This file holds Fermi velocities for 7 crystals that contain aluminium. The values come from r2SCAN+SOC calculations run in the unnamed code. Structure relaxation was done with r2SCAN prior to the calculations listed here. Note on mean atomic mass: it is derived from the formula alone.

| crystal | structure | mean atomic mass (u) | mean Fermi velocity (×10⁵ m/s) |
|---|---|---|---|
| AlPt2Mo | Pmm2 | 128.27 | 3.52 |
| AlCuRu2 | Heusler | 73.17 | 3.61 |
| NbAlRhW | P4mm | 101.66 | 2.96 |
| NbAlCuRh | P4mm | 71.59 | 4.20 |
| Al2CuAg | P3m1 | 56.34 | 8.71 |
| Hf2AlCu | Heusler | 111.88 | 2.95 |
| NbAlRhRu | P4mm | 80.97 | 4.20 |

In most cases, the Fermi velocity is lower where the mean atomic mass is higher. This is a tendency, not a rule. Compare AlPt2Mo and NbAlRhW. AlPt2Mo has the higher mean atomic mass, 128.27 u against 101.66 u. But its Fermi velocity is higher, 3.52 ×10⁵ m/s against 2.96 ×10⁵ m/s. The highest Fermi velocity belongs to Al2CuAg (8.71 ×10⁵ m/s). The lowest Fermi velocity belongs to Hf2AlCu (2.95 ×10⁵ m/s).